Each row is one of 15 crystals that contain chromium. The columns give net spin moment per atom and volume per atom. Every value was calculated with PBE, using Quantum ESPRESSO.

\begin{tabular}{lrrr}
\hline
crystal & structure & net moment per atom (μB) & volume per atom (Å³) \\
\hline
Cr3FeCoMoB4 & Pm & 0.2 & 9.2 \\
TiCrCN & R3m & 0.5 & 9.3 \\
Ti4CrN5 & R-3m & 0.2 & 9.4 \\
MgCr2O4 & Cmcm & 0.0 & 9.6 \\
Cr2SiO4 & Fddd & 0.0 & 11.3 \\
CrFeNi2 & Pmmm & 0.0 & 11.3 \\
Zr2CrN3 & I4/mmm & 0.4 & 11.4 \\
Sr2CrO4 & I4/mmm & 0.3 & 13.2 \\
CrCuS2 & P-3m1 & 0.7 & 15.2 \\
Cr4GaCuS8 & F-43m & 0.8 & 17.7 \\
Cr2CuSe4 & spinel & 0.7 & 20.1 \\
MnCrTe2 & Imm2 & 2.0 & 23.1 \\
CrTe & rock salt & 2.0 & 23.6 \\
CrSe & zinc blende & 2.0 & 24.5 \\
Cr2Te3 & R-3 & 1.2 & 25.5 \\
\hline
\end{tabular}

Sorting by volume per atom roughly sorts by net spin moment per atom too. The crystals with a larger volume per atom mostly show a larger net spin moment per atom. Compare Cr2SiO4 with TiCrCN. The volume per atom of Cr2SiO4 is larger, at 11.3 Å³ against 9.3 Å³. The net spin moment per atom of Cr2SiO4 is smaller, at 0.0 μB against 0.5 μB. This breaks the trend. Mean net spin moment per atom: 1.7 μB for the 3 crystals that contain tellurium, 0.5 μB for all others. PBE usually gives volumes slightly larger than measured. Densities therefore come out slightly too low. These calculations do not show whether all of these crystals can be made. Some exist only on paper.